### Calculated band gaps of crystals of space group P6_3/mmc

Calculated with PBEsol+D3(BJ) in GPAW, the band gaps of 9 crystals of space group P6_3/mmc are set out below. The structures used had previously been relaxed with PBE+D3(BJ). The mean atomic mass requires no calculation, being determined by the formula.

```
crystal  band gap (eV)  mean atomic mass (u)
InSe               0.3                 96.90
NaI                3.5                 74.95
CuO                0.0                 39.77
CuSe               0.0                 71.26
InS                0.7                 73.44
InTe               0.2                121.21
SnS2               0.0                 60.94
GaS                1.4                 50.89
GaTe               0.0                 98.66
```

Within this set of crystals, the band gap cannot be read off from the mean atomic mass. Replacing one element by the next in its group lowers the band gap each time: InS 0.7 eV, InSe 0.3 eV, InTe 0.2 eV.